Calculated values only: minimum direct gaps of 14 crystals that contain sodium, obtained with VASP at the G0W0@PBE level. Relaxation of the structures was done separately, with r2SCAN, before the runs listed here. Mean atomic masses come from the formulas, not from the calculations.

```
crystal                    minimum direct gap (eV)  mean atomic mass (u)
KNa2CuO2 (I4mm)                               3.77                  30.1
Na2ClF (P4/mmm)                               8.73                  25.1
NaGeI3 (R3m)                                  1.79                  95.3
NaSrHfNbO6 (F-43m)                            3.85                  47.8
Na3Sb (P6_3/mmc)                              1.00                  47.7
Na2BiSbO6 (R3)                                3.40                  47.3
NaAuBr2 (R-3m)                                2.17                  94.9
Na2GeO3 (Cmc2_1)                              5.92                  27.8
NaZnCO3F (P-6m2)                              4.55                  23.9
NaNbO3 (cubic perovskite)                     3.47                  32.8
Na4Br3Cl (Pm-3m)                              7.03                  45.9
NaClO4 (F-43m)                                7.68                  20.4
NaCaP (P-62m)                                 2.30                  31.3
NaHf2BiO6 (P4/mmm)                            3.63                  68.5
```

Sorting by minimum direct gap puts the crystals roughly, but not strictly, in order of falling mean atomic mass. Not every pair fits. NaSrHfNbO6 has 3.85 eV for the minimum direct gap and NaCaP has 2.30 eV, but the mean atomic mass of NaSrHfNbO6 (47.8 u) is higher than that of NaCaP (31.3 u). The minimum direct gap ranges from 1.00 eV for Na3Sb to 8.73 eV for Na2ClF. Averaged over the 3 crystals that contain chlorine, the minimum direct gap is 7.81 eV, against 3.26 eV for the rest.